Nitrogen vacancies and their maximum shift of a host atom and outward shift of the neighbours

For 9 nitrogen vacancies, the maximum shift of a host atom and outward shift of the neighbours were calculated with GFN1-xTB, using tblite. The results are given in the following table.

| crystal | crystal structure | defect | max. shift of a host atom (Å) | mean outward shift of neighbours (Å) |
|---|---|---|---|---|
| HfTi3N4 | Cmmm | N vacancy (next to 1 Hf and 5 Ti), cell of 31 atoms | 0.13 | -0.065 |
| Ti3WN4 | P-3m1 | N vacancy (next to 6 Ti), cell of 31 atoms | 0.10 | -0.012 |
| Ti8CN3 | P-4m2 | N vacancy (site 2 of 2), cell of 23 atoms | 0.08 | -0.025 |
| TiN | Immm | N vacancy, +1% biaxial strain in the (110) plane, cell of 31 atoms | 0.08 | -0.078 |
| Ti5CN4 | R-3m | N vacancy (site 1 of 2), cell of 39 atoms | 0.06 | -0.038 |
| V2N | P-31m | N vacancy (site 1 of 2), cell of 26 atoms | 0.04 | -0.030 |
| B4AsN3 | Pmm2 | N vacancy (site 1 of 2), cell of 31 atoms | 0.27 | 0.070 |
| V4C3N | Pm-3m | N vacancy, cell of 31 atoms | 0.07 | -0.067 |
| Ti4C3N | R-3m | N vacancy, cell of 31 atoms | 0.02 | -0.002 |

For these crystals, the maximum shift of a host atom was not a useful guide to the outward shift of the neighbours, as the two showed no clear relation. Among these crystals, the N vacancy in TiN had the smallest outward shift of the neighbours (-0.078 Å) and the N vacancy in B4AsN3 the largest (0.070 Å).